**Calculated surface energy, electron affinity and band gap of films that contain scandium**

The table below gives the surface energy, electron affinity and band gap of 10 films that contain scandium. All values were calculated with PBEsol in Quantum ESPRESSO.

```
crystal           crystal structure    film  surface energy (J/m²)  electron affinity (eV)  band gap (eV)
ScInN2(001)                I4_1/amd   6.8 Å                   1.11                     3.8          0.171
YSc4N5(100)                    C2/m  18.6 Å                   3.07                     3.6          0.222
Sc2GeTe2Se2(100)               Imm2  14.0 Å                   0.30                     4.2          0.269
ScAlTeC(11-20)                  R3m   7.6 Å                   0.74                     3.5          0.659
ScP(110)                  rock salt   3.7 Å                   1.47                     4.0          0.661
Sc3AlInN5(010)                 Imm2   6.7 Å                   1.13                     3.2          0.884
ScInO3(11-20)                  P3m1  11.8 Å                   1.32                     3.1          2.159
NaScO2(11-20)                  R-3m   7.9 Å                   1.59                     1.5          2.939
ScTaO4(001)                    P2/c   7.7 Å                   1.52                     3.5          3.030
ScAlMgO4(11-20)                 R3m   6.5 Å                   1.28                     2.2          3.703
```

Crystals with a larger band gap mostly have a smaller electron affinity. One exception is Sc2GeTe2Se2(100). Its band gap is larger than that of ScInN2(001) (0.269 eV against 0.171 eV), and still its electron affinity, at 4.2 eV, is larger than that of ScInN2(001), at 3.8 eV. The electron affinity ranges from 1.5 eV for NaScO2(11-20) to 4.2 eV for Sc2GeTe2Se2(100).